# Films with (001) faces: density of states near the Fermi level and work function

This page lists the density of states near the Fermi level and work function of 8 films with (001) faces. I calculated all values with rVV10 in VASP. All structures come from an earlier relaxation with PBE.

\begin{tabular}{lrrrr}
\hline
crystal & crystal structure & film & DOS within 0.2 eV of the Fermi level (states/eV per atom) & work function (eV) \\
\hline
WGe2(001) & I4/mmm & 8.3 Å & 0.65 & 4.71 \\
Cu(001) & fcc & 21.7 Å & 0.30 & 4.75 \\
Pt(001) & fcc & 17.9 Å & 1.92 & 5.91 \\
TiSi2(001) & Cmcm & 9.0 Å & 0.37 & 4.64 \\
IrO2(001) & rutile & 8.0 Å & 0.89 & 5.23 \\
MnP(001) & Pnma & 11.7 Å & 0.58 & 5.12 \\
ZrN(001) & rock salt & 13.8 Å & 0.31 & 2.60 \\
PdGe(001) & – & 10 Å, Ge at the surface & 0.53 & 4.70 \\
\hline
\end{tabular}

The largest work function in the table belongs to Pt(001) (5.91 eV), the smallest to ZrN(001) (2.60 eV). Crystals with a higher density of states near the Fermi level mostly have a larger work function as well, though not in every case. One exception is TiSi2(001): its density of states near the Fermi level is higher than that of Cu(001) (0.37 states/eV per atom against 0.30 states/eV per atom), yet its work function is smaller (4.64 eV against 4.75 eV).